# Band gaps of crystals of space group Pnma

For 10 crystals of space group Pnma, the band gaps were calculated with r2SCAN+D4 using the unnamed code. The values are given below. Unlike the other columns, the mean atomic mass is taken from the formula rather than from the calculations.

| crystal | mean atomic mass (u) | band gap (eV) |
|---|---|---|
| SrBr2 | 82 | 5.17 |
| PbF2 | 82 | 4.75 |
| BaBr2 | 99 | 4.74 |
| NaIO3 | 40 | 4.18 |
| ZrO2 | 41 | 3.45 |
| PbS | 120 | 1.50 |
| La2S3 | 75 | 1.33 |
| Sn2S3 | 67 | 0.94 |
| MgB4 | 14 | 0.46 |
| GePd | 90 | 0.00 |

Within this table, band gap cannot be predicted from mean atomic mass in any evident way. Of all entries, SrBr2 has the largest band gap, at 5.17 eV, while GePd has the smallest band gap, at 0.00 eV.